Computed mean nearest-neighbour distance, transverse speed of sound and density of states near the Fermi level of elemental crystals

Calculated mean nearest-neighbour distance, transverse speed of sound and density of states near the Fermi level are given here for 9 elemental crystals. The method is PBE, and the program is SIESTA 5.4.2.

```
crystal  structure  mean nearest-neighbour distance (Å)  transverse speed of sound (km/s)  DOS within 0.2 eV of the Fermi level (states/eV per atom)
Be             hcp                               2.2039                               9.4                                                      0.055
Cr             bcc                               2.4682                               4.1                                                      0.692
Ti          P6/mmm                               2.7097                               3.7                                                      0.954
Ir             hcp                               2.7382                               2.5                                                      1.208
Mo             bcc                               2.7413                               3.5                                                      0.626
W              bcc                               2.7634                               2.8                                                      0.451
Al        P6_3/mmc                               2.8444                               3.4                                                      0.406
Au            Cmcm                               2.9110                               1.3                                                      0.300
Na             hcp                               3.7153                               2.0                                                      0.440
```

The transverse speed of sound is highest for Be (9.4 km/s). It is lowest for Au (1.3 km/s). In most pairs of crystals, the one with the higher transverse speed of sound has the smaller mean nearest-neighbour distance. One exception is Al. Its transverse speed of sound of 3.4 km/s exceeds the 2.5 km/s of Ir. Its mean nearest-neighbour distance, 2.8444 Å, is nevertheless larger than the 2.7382 Å of Ir.